# Calculated effective hole mass, maximum zone-centre phonon frequency without LO shift, mean nearest-neighbour distance and minimum optical phonon frequency across crystals of space group P4/mmm that contain iodine

For 11 crystals of space group P4/mmm that contain iodine, we calculate the effective hole mass, maximum zone-centre phonon frequency without LO shift, mean nearest-neighbour distance and minimum optical phonon frequency with PBEsol, running the calculations in GPAW, and collect the results in the table below.

```
crystal     hole mass (mₑ)  max. phonon at Γ, no LO shift (cm⁻¹)  mean nearest-neighbour distance (Å)  min. optical phonon at Γ (cm⁻¹)
LiTlI2                0.49                                143.02                               3.4060                             −124
SrAg4Se2I2            0.44                                199.50                               2.7413                              −48
Na3I2Br               0.69                                172.06                               3.3561                              −41
RbPbI2Br              0.11                                101.52                               3.2731                              −32
Rb5PI2                1.93                                125.51                               3.5265                              −31
Rb2SnPbI6             0.05                                122.09                               3.3343                              −30
CsRbPb2I6             0.11                                119.45                               3.3749                              −30
NaTlI2                0.57                                108.22                               3.4966                               23
K3I2Br                0.81                                135.81                               3.5618                               26
Cs3I2Br               1.03                                 88.06                               3.8110                               27
Rb3I2Br               0.90                                 99.36                               3.6759                               27
```

Where the effective hole mass is larger, the mean nearest-neighbour distance tends to be larger too. With an effective hole mass of 0.44 mₑ, SrAg4Se2I2 outranks Rb2SnPbI6 at 0.05 mₑ. Its mean nearest-neighbour distance, however, comes out smaller: 2.7413 Å for SrAg4Se2I2 against 3.3343 Å for Rb2SnPbI6.

A minus sign in front of a phonon frequency marks it as imaginary. Whenever such a value appears, the structure is not stable in the form given here.